The table lists ionisation energy, minimum direct gap, mean nearest-neighbour distance and surface energy for 14 films with (100) faces, calculated at the PBEsol level with GPAW.

```
crystal          crystal structure    film  ionisation energy (eV)  minimum direct gap (eV)  mean nearest-neighbour distance (Å)  surface energy (J/m²)
SiGeN2O(100)                  P2_1  14.4 Å                     6.8                      3.1                               1.6972                  1.720
GeO2(100)                     Pbcn   6.5 Å                     8.4                      2.1                               1.8380                  1.630
HfTiO4(100)                   P2_1  14.6 Å                     7.3                      2.3                               1.9603                  1.445
Zn2CdO3(100)                Cmc2_1  10.1 Å                     6.4                      0.9                               1.9574                  1.016
Al3As2P(100)                 I-4m2   6.0 Å                     5.4                      0.5                               2.4031                  0.919
Si2Ge3C(100)                  Imm2   3.6 Å                     4.6                      0.2                               2.1077                  0.869
SrCa2F6(100)                I4/mmm   5.9 Å                     6.4                      5.4                               2.3353                  0.636
Al2InSbAs2(100)               Imm2  10.5 Å                     4.9                      0.9                               2.5140                  0.615
CdPbSe2(100)                Pmn2_1   6.1 Å                     5.0                      0.7                               2.6379                  0.576
Bi2SeO2(100)                I4/mmm   3.9 Å                     5.0                      1.5                               2.2648                  0.429
Cd3SeS2(100)                  Imm2   8.4 Å                     5.9                      1.6                               2.4883                  0.389
Sc2TeSe2(100)                I-4m2   8.2 Å                     5.4                      0.3                               2.6006                  0.355
Cd2PbS3(100)                  Imm2   4.2 Å                     5.6                      2.5                               2.4816                  0.273
SnPb2TeSe2(100)               Imm2   4.4 Å                     4.6                      1.0                               2.8103                  0.240
```

A higher ionisation energy generally goes with a larger minimum direct gap across these crystals. The tendency does not hold for Sc2TeSe2(100) and SnPb2TeSe2(100). With a higher ionisation energy (5.4 eV against 4.6 eV), Sc2TeSe2(100) still has a smaller minimum direct gap (0.3 eV against 1.0 eV). The minimum direct gap of SrCa2F6(100), 5.4 eV, is the largest minimum direct gap listed, while that of Si2Ge3C(100), 0.2 eV, is the smallest minimum direct gap.